For 7 crystals that contain tantalum, the shear modulus, elastic constant C13 and elastic constant C11 were computed with MACE 0.3.16 using MACE-MPA-0. The values are collected in the table below.

```
crystal,shear modulus (GPa),C13 (GPa),C11 (GPa)
Ta2CuHgO6 (R32),50,109.2,204.9
Ti3Ta2CuPt4 (P4mm),75,149.8,289.8
Li2TaAsO6 (R-3),107,111.9,291.0
TaPO5 (P4/nmm),69,59.8,311.2
Ta2Ga (P6_3/mmc),70,96.2,332.0
TaCoRu2 (P4/mmm),113,234.4,365.2
TaB2 (P6/mmm),222,154.5,566.0
```

Within this set, TaB2 shows the highest elastic constant C11 and Ta2CuHgO6 the lowest. Where the elastic constant C11 is higher, the shear modulus is usually higher too. A comparison of TaPO5 with Ti3Ta2CuPt4 runs the other way. With 311.2 GPa against 289.8 GPa, the elastic constant C11 of TaPO5 is higher, while its shear modulus, 69 GPa against 75 GPa, is lower. A mean elastic constant C11 of 269.0 GPa holds for the 3 crystals that contain oxygen, and one of 388.2 GPa for all other entries.